Below are the mean nearest-neighbour distance, formation energy and density of 12 crystals that contain tantalum, as calculated using r2SCAN+SOC in the unnamed code. Unlike the other columns, the mean atomic mass is fixed by the formula and not calculated.

\begin{tabular}{lrrrrr}
\hline
crystal & structure & mean nearest-neighbour distance (Å) & formation energy (eV/atom) & density (g/cm³) & mean atomic mass (u) \\
\hline
YTaN2 & P6\_3/mmc & 2.2688 & -1.6362 & 10.3 & 74.5 \\
TaNbN2 & P4/mmm & 2.1988 & -1.0339 & 11.7 & 75.5 \\
Ta2NbCN2 & Pm & 2.0872 & -1.0177 & 11.7 & 82.5 \\
Ti2Ta2CN & P3m1 & 2.1371 & -1.0034 & 10.2 & 80.6 \\
Ta2NbRuN4 & Pmm2 & 2.1265 & -0.7950 & 11.9 & 76.5 \\
TaRh3 & Cu3Au type & 2.7321 & -0.6467 & 14.1 & 122.4 \\
Ta2C & Fd-3m & 2.1775 & -0.5629 & 14.9 & 124.6 \\
Ta6RhIr & Pm-3 & 2.6422 & -0.4582 & 16.9 & 172.6 \\
TaMoSi & Fmmm & 2.5605 & -0.4402 & 11.1 & 101.7 \\
TaW5Mo2 & I4/mmm & 2.7524 & -0.0454 & 16.7 & 161.5 \\
Ta2CdMo & Heusler & 2.8422 & 0.2400 & 13.4 & 142.6 \\
Ta3SiGe4 & P-43m & 2.4559 & 0.8473 & 7.4 & 107.7 \\
\hline
\end{tabular}

At the top of the range for formation energy is Ta3SiGe4, with 0.8473 eV/atom. At the bottom is YTaN2, with −1.6362 eV/atom. There is a general tendency for the formation energy to be higher where the mean atomic mass is higher. Compare Ta6RhIr with Ta3SiGe4: mean atomic mass 172.6 u against 107.7 u, formation energy −0.4582 eV/atom against 0.8473 eV/atom. Here the higher mean atomic mass comes with a lower formation energy, contrary to the tendency. Another departure from the trend is seen with Ta2NbCN2 and Ta2NbRuN4. The mean atomic mass of Ta2NbCN2 is higher than that of Ta2NbRuN4 (82.5 u against 76.5 u), but the formation energy of Ta2NbCN2 is lower, at −1.0177 eV/atom compared with −0.7950 eV/atom. For the 5 entries that contain nitrogen, the mean formation energy is −1.0972 eV/atom. The remaining entries have a mean of −0.1523 eV/atom.